### Crystals of space group F-43m: minimum optical phonon frequency, volume per atom and maximum zone-centre phonon frequency without LO shift from calculation

The table lists the calculated minimum optical phonon frequency, volume per atom and maximum zone-centre phonon frequency without LO shift of 19 crystals of space group F-43m, obtained at the MACE-MPA-0 level with MACE 0.3.16. The average atomic mass came from the formula alone, not from the calculations.

| crystal | min. optical phonon at Γ (cm⁻¹) | volume per atom (Å³) | max. phonon at Γ, no LO shift (cm⁻¹) | mean atomic mass (u) |
|---|---|---|---|---|
| FeNi2Rh | 156.18 | 12.32 | 201 | 69.0 |
| TiTaCuRu | 91.24 | 15.16 | 211 | 98.4 |
| CaLaMg4 | 98.95 | 28.54 | 265 | 46.0 |
| TiAlCuRh | 116.32 | 14.14 | 283 | 60.3 |
| TiNbCu4 | 83.60 | 13.93 | 297 | 65.8 |
| CuRh2P2I2 | 42.06 | 22.09 | 305 | 83.6 |
| Li2GaAu | 118.86 | 15.18 | 372 | 70.1 |
| Li2GaPt | 131.66 | 14.04 | 393 | 69.7 |
| CsNaNiF6 | −93.67 | 17.46 | 520 | 36.5 |
| BaCaYPO6 | −39.91 | 12.65 | 720 | 39.3 |
| CaTaFePbO6 | −185.34 | 12.89 | 736 | 58.0 |
| KLaRuSnO6 | −226.79 | 13.17 | 763 | 49.4 |
| LaTiAlGeO6 | −205.56 | 11.32 | 798 | 38.2 |
| NaCaNbBiO6 | −220.25 | 14.88 | 799 | 46.1 |
| K2CaZrO4 | −143.19 | 27.31 | 857 | 34.2 |
| LiLaHfTiO6 | −225.24 | 12.72 | 871 | 46.8 |
| CaLiHfNbO6 | −244.63 | 13.27 | 903 | 41.4 |
| GeSnO4 | −148.92 | 25.55 | 920 | 42.6 |
| GeCO4 | −258.90 | 15.28 | 1196 | 24.8 |

The minimum optical phonon frequency and the maximum zone-centre phonon frequency without LO shift tended to move in opposite directions in this table. One exception was GeSnO4 compared with KLaRuSnO6. Its minimum optical phonon frequency was higher, at −148.92 cm⁻¹ versus −226.79 cm⁻¹, but its maximum zone-centre phonon frequency without LO shift, at 920 cm⁻¹, was higher than the 763 cm⁻¹ of KLaRuSnO6. For the 10 crystals that contain oxygen, the average minimum optical phonon frequency was −189.87 cm⁻¹. The remaining crystals averaged 82.80 cm⁻¹. The phonon table followed the usual practice of writing imaginary frequencies as negative numbers. Wherever one appeared, it indicated that the structure was not stable in this form.